**Minimum optical phonon frequency and lattice parameter c of crystals of space group P2/m that contain molybdenum**

Below are 11 crystals of space group P2/m that contain molybdenum. For each one, the table shows the minimum optical phonon frequency and lattice parameter c that come out of our PBEsol calculations in the unnamed code.

<table>
<tr><th>crystal</th><th>min. optical phonon at Γ (cm⁻¹)</th><th>c (Å)</th></tr>
<tr><td>HfNbMo2</td><td>120.00</td><td>5.38</td></tr>
<tr><td>ZrNbMo2</td><td>137.22</td><td>5.40</td></tr>
<tr><td>MgNbMo2</td><td>113.56</td><td>5.43</td></tr>
<tr><td>TiMo3</td><td>185.67</td><td>5.14</td></tr>
<tr><td>ScNbMo2</td><td>130.75</td><td>5.46</td></tr>
<tr><td>TiNbMo2</td><td>166.22</td><td>5.25</td></tr>
<tr><td>WMo3N4</td><td>-148.78</td><td>5.66</td></tr>
<tr><td>TaNbMo2</td><td>148.26</td><td>5.30</td></tr>
<tr><td>ZrVMo2</td><td>143.23</td><td>5.29</td></tr>
<tr><td>HfTiMo2N4</td><td>131.64</td><td>5.64</td></tr>
<tr><td>NbWMo2</td><td>159.08</td><td>5.27</td></tr>
</table>

If we scan the minimum optical phonon frequency column, TiMo3 comes out on top and WMo3N4 ends up at the bottom. The table shows a clear tendency. Crystals whose lattice parameter c is larger mostly have a minimum optical phonon frequency that is lower. Compare HfTiMo2N4 with HfNbMo2. With 5.64 Å against 5.38 Å, HfTiMo2N4 has the larger lattice parameter c, yet its minimum optical phonon frequency of 131.64 cm⁻¹ comes out higher than the 120.00 cm⁻¹ we find for HfNbMo2. In the series TiNbMo2 166.22 cm⁻¹, ZrNbMo2 137.22 cm⁻¹, HfNbMo2 120.00 cm⁻¹, one element moves down its group, and the minimum optical phonon frequency drops at every step. With 5.66 Å for WMo3N4 and 5.64 Å for HfTiMo2N4, the lattice parameter c barely differs, yet we get -148.78 cm⁻¹ and 131.64 cm⁻¹ for the minimum optical phonon frequency.

Look at the phonon frequencies in this table. A negative number here stands for an imaginary frequency, and that tells us the structure is not stable in this form.